Point defects in crystals that contain silicon: change in volume per atom and distance to the site's neighbours

This table records the change in volume per atom and distance to the site's neighbours obtained for 14 point defects in crystals that contain silicon. All values were calculated with PET-OMAD-S in UPET.

```
crystal	crystal structure	defect	change in volume (%)	mean distance to neighbours (Å)
BaPtSi3	I4mm	Ca-doped, cell of 25 atoms	-1.830	3.2888
ZrNi2Si2	I4/mmm	Ti-doped, cell of 25 atoms	-1.061	2.9459
TaNbSi2	Pmm2	6.25% As	0.201	2.9005
HfTiSi2Ge2	F222	Zr-doped, cell of 36 atoms	1.154	2.8366
PdSi	Pnma	Sb-doped, cell of 32 atoms	2.343	2.7119
RuSi	P2_13	Al-doped, cell of 32 atoms	0.192	2.7057
PdPt3Si3Ge	Pm	16.7% Al	0.378	2.6494
Si4Ge2SnC3	R3m	Sb-doped, cell of 40 atoms	1.457	2.4833
Si5Sn3	P3m1	8.33% Al	-1.302	2.4665
NiSi2	Immm	As-doped, +2% biaxial strain in the (110) plane, cell of 24 atoms	1.113	2.4156
SiGe2Sn	P3m1	Ga-doped, cell of 36 atoms	-1.414	2.4087
Si7Sn	P-43m	B-doped, cell of 32 atoms	-2.865	2.0664
MoSi3C4	P3m1	Al-doped, cell of 32 atoms	1.218	1.9772
Si3GeO8	Cmmm	8.33% Sb	2.883	1.9492
```

At 3.2888 Å, Ca-doped BaPtSi3 showed the largest distance to the site's neighbours of the table. Si3GeO8 with 8.33% Sb showed the smallest distance to the site's neighbours, at 1.9492 Å. No clear relation between distance to the site's neighbours and change in volume per atom was seen in this table. The distance to the site's neighbours of Sb-doped Si4Ge2SnC3 (2.4833 Å) was close to that of Si5Sn3 with 8.33% Al (2.4665 Å). Their change in volume per atom, however, was clearly different, at 1.457 % and −1.302 %.